Calculations with r2SCAN+rVV10 in VASP gave the Young's modulus, elastic constant C33 and lattice parameter c shown here. The table contains 6 crystals of space group P-4m2.

```
crystal  Young's modulus (GPa)  C33 (GPa)  c (Å)
TiSiC2                   187.5        316   4.61
HfSiC2                   130.9        302   4.79
SiGeSn2                   97.2         99   6.05
InAlSb2                   68.2         75   6.35
Mg2SeS                    51.4         69   5.77
Cd2SeS                    41.9         69   5.98
```

A mean elastic constant C33 of 239 GPa holds for the 3 crystals that contain silicon. The remaining crystals give a mean of 71 GPa. The Young's modulus mostly rises with the elastic constant C33. Crystals with a higher elastic constant C33 usually show a higher Young's modulus.